Results for point defects in crystals that contain indium: defect formation energy and maximum gap near the Fermi level

In this experiment the defect formation energy and maximum gap near the Fermi level of 11 point defects in crystals that contain indium were computed with PBEsol, and GPAW was used for all runs. The table collects the results.

| crystal | crystal structure | defect | defect formation energy (eV) | max. gap near the Fermi level (eV) |
|---|---|---|---|---|
| GaInSe2 | – | In-on-Ga antisite, sheet, cell of 48 atoms | 0.128 | 1.66 |
| AlGaIn2S6 | R3 | H interstitial, cell of 31 atoms | 1.002 | 0.96 |
| In2CdO4 | spinel | In-on-Cd antisite, cell of 28 atoms | -0.417 | 0.71 |
| AlInCu2O4 | P-3m1 | Al-on-In antisite, cell of 32 atoms | -4.126 | 0.89 |
| VInC2 | R3m | V vacancy, cell of 27 atoms | 3.162 | 0.64 |
| ScAl2InO6 | R3 | F interstitial, cell of 41 atoms | 1.751 | 2.91 |
| In2O3 | R-3c | In vacancy, cell of 29 atoms | 4.874 | 0.98 |
| In2MoO6 | P-31m | O vacancy, cell of 26 atoms | 2.895 | 1.26 |
| Cs2InAgCl6 | Fm-3m | Cs vacancy, cell of 29 atoms | 4.810 | 0.81 |
| AlIn5P6 | Cm | Al-on-In antisite (site 3 of 5), cell of 24 atoms | -0.691 | 1.00 |
| ScInN2 | P3m1 | Sc-on-In antisite, cell of 36 atoms | -3.635 | 1.69 |

Sorting by defect formation energy does not put the maximum gap near the Fermi level values into any recognisable order. The largest maximum gap near the Fermi level in this set belongs to the F interstitial in ScAl2InO6 (2.91 eV) and the smallest to the V vacancy in VInC2 (0.64 eV).

In these calculations the defects carry no charge. The energies assume that atoms are exchanged with the pure elements.